### Exercise: maximum gap near the Fermi level and maximum shift of a host atom for a set of point defects in crystals that contain gallium

Consider the following 12 point defects in crystals that contain gallium. Their maximum gap near the Fermi level and maximum shift of a host atom were calculated using the unnamed plane-wave code at the PBEsol level, and the results are given in the table.

```
crystal     crystal structure                                                                     defect  max. gap near the Fermi level (eV)  max. shift of a host atom (Å)
Ga5As4P                  Imm2                           P-on-As antisite (site 2 of 2), cell of 30 atoms                                0.69                           0.07
Ga3In2N5                  R3m                                          Li interstitial, cell of 31 atoms                                0.34                           0.13
AlGaO3                     Cc                                          Ga interstitial, cell of 31 atoms                                2.16                           0.14
Ga2O3                    C2/m                                 Ga vacancy (4-fold site), cell of 29 atoms                                2.05                           0.14
AlGa2In3N6                 Cm                          In-on-Ga antisite (site 2 of 2), cell of 36 atoms                                0.66                           0.17
Al3GaIn2N6                 Cm                  N vacancy (next to 2 Al, 1 Ga and 1 In), cell of 35 atoms                                1.95                           0.27
MgGa2GeN4                 I-4                                               Ge vacancy, cell of 39 atoms                                1.23                           0.36
GaAlN2                   P3m1                                           H interstitial, cell of 37 atoms                                2.40                           0.48
GaAs                   Cmc2_1  H interstitial, +1% biaxial strain in the (10-10) plane, cell of 33 atoms                                0.26                           0.50
Sc2Ga5InN8              P-42m                                           O interstitial, cell of 33 atoms                                1.58                           0.62
Ga2AsP                    R3m                                                P vacancy, cell of 27 atoms                                0.65                           0.73
Rb4VGaF12               P-3m1                                          Rb interstitial, cell of 37 atoms                                1.19                           1.30
```

No clear tendency links the maximum shifts of a host atom to the maximum gaps near the Fermi level of these crystals. If we group together the 3 crystals that contain arsenic, their maximum gaps near the Fermi level average 0.53 eV. The other crystals average 1.51 eV. The largest maximum gap near the Fermi level in the table belongs to the H interstitial in GaAlN2, at 2.40 eV, and the smallest to the H interstitial in GaAs, at 0.26 eV.